## Crystals of two elements: density of states near the Fermi level, Fermi velocity and minimum optical phonon frequency

For 9 crystals of two elements, the table gives the density of states near the Fermi level, Fermi velocity and minimum optical phonon frequency. The calculations used revPBE as implemented in GPAW 26.7.0.

```
crystal               DOS within 0.2 eV of the Fermi level (states/eV per atom)  mean Fermi velocity (×10⁵ m/s)  min. optical phonon at Γ (cm⁻¹)
Mg2Pt (antifluorite)                                                        0.3                            9.57                           187.42
CoSi2 (fluorite)                                                            0.4                            7.24                           320.37
IrRu (P4/mmm)                                                               1.0                            6.64                           148.00
VB2 (P6/mmm)                                                                0.4                            4.71                           462.02
Hf2Pd (I4/mmm)                                                              0.7                            4.32                           107.95
CuRu (P4/mmm)                                                               1.5                            3.54                           147.07
Al2Mo (I4/mmm)                                                              1.0                            2.99                           236.71
VAl2 (P6/mmm)                                                               1.0                            2.29                            22.29
VO2 (fluorite)                                                              0.7                            1.36                           −81.28
```

Crystals with a higher minimum optical phonon frequency mostly have a higher Fermi velocity as well. VB2 and Mg2Pt go against this tendency. The minimum optical phonon frequency of VB2 is higher (462.02 cm⁻¹ against 187.42 cm⁻¹), yet its Fermi velocity is lower (4.71 ×10⁵ m/s against 9.57 ×10⁵ m/s). VB2 has the highest minimum optical phonon frequency, at 462.02 cm⁻¹, and VO2 the lowest, at −81.28 cm⁻¹. Negative values in the table denote imaginary phonon frequencies. An imaginary frequency shows that the structure is not stable in this form.